Calculated minimum direct gaps of crystals of four elements

The values in the table below are the minimum direct gaps of 7 crystals of four elements, calculated with B3LYP+D3(BJ) using the unnamed code. I should add that the structures used here had already been relaxed with PBEsol. The mean atomic mass follows from the formula of each crystal and is not one of the calculated results.

<table>
<tr><th>crystal</th><th>structure</th><th>mean atomic mass (u)</th><th>minimum direct gap (eV)</th></tr>
<tr><td>GaInSbAs</td><td>R3m</td><td>95.3</td><td>0.68</td></tr>
<tr><td>Y6ScAlN8</td><td>C2/m</td><td>44.8</td><td>1.92</td></tr>
<tr><td>NaNbSO2</td><td>P4/mmm</td><td>36.0</td><td>2.05</td></tr>
<tr><td>Y6AlGaN8</td><td>C2/m</td><td>46.4</td><td>2.28</td></tr>
<tr><td>Y6AlInN8</td><td>C2/m</td><td>49.2</td><td>2.30</td></tr>
<tr><td>K2HfSb2S6</td><td>P-3</td><td>63.0</td><td>2.97</td></tr>
<tr><td>Ba2HfTiO6</td><td>Pmm2</td><td>59.7</td><td>4.49</td></tr>
</table>

I looked for a link between the mean atomic mass and the minimum direct gap, but within this table there is none that stands out. The minimum direct gap ranges from 0.68 eV for GaInSbAs up to 4.49 eV for Ba2HfTiO6.